Crystals that contain cadmium: elastic constant C12, band gap and elastic constant C33

Calculations with revPBE in SIESTA gave the elastic constant C12, band gap and elastic constant C33 shown here for 8 crystals that contain cadmium.

| crystal | structure | C12 (GPa) | band gap (eV) | C33 (GPa) |
|---|---|---|---|---|
| CdPd | WC type | 73.86 | 0.0 | 179.94 |
| CdAu | WC type | 69.34 | 0.0 | 157.22 |
| CdAg | WC type | 59.06 | 0.0 | 129.47 |
| CdPbSe2 | R-3m | 35.90 | 0.6 | 73.10 |
| MgCd3Se4 | P3m1 | 33.83 | 1.0 | 65.72 |
| CdPbTe2 | R-3m | 28.89 | 0.0 | 59.32 |
| MgCd3Te4 | P3m1 | 24.94 | 0.9 | 48.07 |
| GaInCdSe4 | I-4 | 21.94 | 1.2 | 41.40 |

Of all entries, CdPd has the highest elastic constant C12, 73.86 GPa, and GaInCdSe4 the lowest elastic constant C12, 21.94 GPa. In this table, the elastic constant C33 follows the order of the elastic constant C12 exactly. Mean elastic constant C12: 30.56 GPa for the 3 crystals that contain selenium, 51.22 GPa for the rest.